Calculated maximum atomic spin moment and substitution energy of germanium-doped crystals

For 7 germanium-doped crystals, the maximum atomic spin moment and substitution energy were calculated with PBE using VASP 6.6.1 and are given below.

| crystal | crystal structure | defect | max. spin moment of an atom (μB) | substitution energy (eV) |
|---|---|---|---|---|
| Cs2TiPS | Pmmm | Ge-doped, cell of 25 atoms | 1.0 | 0.82 |
| LiPF6 | R-3 | Ge-doped, +3% biaxial strain in the (0001) plane, cell of 32 atoms | 0.1 | 4.12 |
| Fe4AsP | P4mm | Ge-doped, cell of 24 atoms | 2.2 | 0.22 |
| TiFeO3 | R3c | Ge-doped, cell of 40 atoms | 3.5 | 0.84 |
| AlCo | P4/mmm | Ge-doped, −0.5% biaxial strain in the (001) plane, cell of 32 atoms | 0.1 | 1.01 |
| Al3GaO6 | Cm | Ge-doped, cell of 40 atoms | 0.3 | 2.59 |
| LuAl2BiO6 | R3 | Ge-doped, cell of 40 atoms | 0.3 | 1.01 |

The highest substitution energy belongs to Ge-doped LiPF6 (4.12 eV), the lowest to Ge-doped Fe4AsP (0.22 eV). In most cases, the maximum atomic spin moment is smaller where the substitution energy is higher. Compared with Ge-doped AlCo, Ge-doped Al3GaO6 has a higher substitution energy, 2.59 eV against 1.01 eV, and nevertheless a larger maximum atomic spin moment, 0.3 μB against 0.1 μB.